Density of states near the Fermi level, formation energy and mean nearest-neighbour distance for a set of crystals of space group P4/mmm

Using PBE in CP2K, I worked out the density of states near the Fermi level, formation energy and mean nearest-neighbour distance for 12 crystals of space group P4/mmm, and these calculated values make up the table below.

```json
[
  {"crystal": "TiWGe4", "DOS within 0.2 eV of the Fermi level (states/eV per atom)": 0.4, "formation energy (eV/atom)": -0.079, "mean nearest-neighbour distance (Å)": 2.741},
  {"crystal": "Ti4Pd3Ir", "DOS within 0.2 eV of the Fermi level (states/eV per atom)": 1.4, "formation energy (eV/atom)": -0.573, "mean nearest-neighbour distance (Å)": 2.723},
  {"crystal": "Cs2AlCuCl6", "DOS within 0.2 eV of the Fermi level (states/eV per atom)": 0.1, "formation energy (eV/atom)": -1.488, "mean nearest-neighbour distance (Å)": 2.630},
  {"crystal": "ZnNiCu2", "DOS within 0.2 eV of the Fermi level (states/eV per atom)": 0.3, "formation energy (eV/atom)": -0.118, "mean nearest-neighbour distance (Å)": 2.554},
  {"crystal": "HfTiAsC", "DOS within 0.2 eV of the Fermi level (states/eV per atom)": 0.4, "formation energy (eV/atom)": -0.373, "mean nearest-neighbour distance (Å)": 2.410},
  {"crystal": "HfTiPC", "DOS within 0.2 eV of the Fermi level (states/eV per atom)": 0.4, "formation energy (eV/atom)": -0.726, "mean nearest-neighbour distance (Å)": 2.361},
  {"crystal": "CoPdSi4", "DOS within 0.2 eV of the Fermi level (states/eV per atom)": 0.2, "formation energy (eV/atom)": -0.342, "mean nearest-neighbour distance (Å)": 2.359},
  {"crystal": "HfTaCN", "DOS within 0.2 eV of the Fermi level (states/eV per atom)": 0.3, "formation energy (eV/atom)": -1.233, "mean nearest-neighbour distance (Å)": 2.242},
  {"crystal": "Ca2SnPbO6", "DOS within 0.2 eV of the Fermi level (states/eV per atom)": 0.0, "formation energy (eV/atom)": -1.645, "mean nearest-neighbour distance (Å)": 2.233},
  {"crystal": "BaSrNb2O6", "DOS within 0.2 eV of the Fermi level (states/eV per atom)": 0.3, "formation energy (eV/atom)": -2.827, "mean nearest-neighbour distance (Å)": 2.216},
  {"crystal": "Ba2TiPbO6", "DOS within 0.2 eV of the Fermi level (states/eV per atom)": 0.1, "formation energy (eV/atom)": -2.330, "mean nearest-neighbour distance (Å)": 2.215},
  {"crystal": "CsGaTc2O6", "DOS within 0.2 eV of the Fermi level (states/eV per atom)": 0.7, "formation energy (eV/atom)": -1.294, "mean nearest-neighbour distance (Å)": 2.005}
]
```

Of the crystals in the table, TiWGe4 has the largest mean nearest-neighbour distance (2.741 Å) and CsGaTc2O6 has the smallest mean nearest-neighbour distance (2.005 Å). There is a general tendency for the mean nearest-neighbour distance to be larger where the formation energy is higher. CoPdSi4 goes against this. Its formation energy is higher than that of Cs2AlCuCl6 (−0.342 eV/atom against −1.488 eV/atom), yet its mean nearest-neighbour distance is smaller (2.359 Å against 2.630 Å).